### Crystals that contain selenium: effective electron mass and effective hole mass

The effective electron mass and effective hole mass below were calculated for 9 crystals that contain selenium with PBEsol, using GPAW 26.7.0. Unlike the other columns, the mean atomic mass is taken from the formula.

```
crystal             mean atomic mass (u)  electron mass (mₑ)  hole mass (mₑ)
La8Se3S3N4 (Pm)                     83.4               0.864           1.054
RbNaLi2Se4 (P-3m1)                  54.8               0.541           0.884
HfSe2 (Pca2_1)                     112.1               0.565           0.247
KLiSe2 (P6_3/mmc)                   51.0               0.516           0.816
Ag2Se (Pn-3m)                       98.2               0.267           0.698
Cs3Bi7Se12 (Cm)                    127.7               0.204           0.312
LiIn2AuSe4 (I-4)                    93.7               0.052           0.150
MgZn2CdSe2S2 (P2)                   61.2               0.141           0.347
Na3AlSeC (Ima2)                     31.2               0.169           1.645
```

At 1.645 mₑ, the effective hole mass of Na3AlSeC is the largest in the table. At 0.150 mₑ, that of LiIn2AuSe4 is the smallest. On the whole, the effective hole mass is smaller where the mean atomic mass is higher. Compare La8Se3S3N4 and KLiSe2: the mean atomic mass of La8Se3S3N4 is higher (83.4 u against 51.0 u), but its effective hole mass is larger (1.054 mₑ against 0.816 mₑ).

Some of these crystals exist only on paper, and calculations like these cannot tell whether all of them can be made.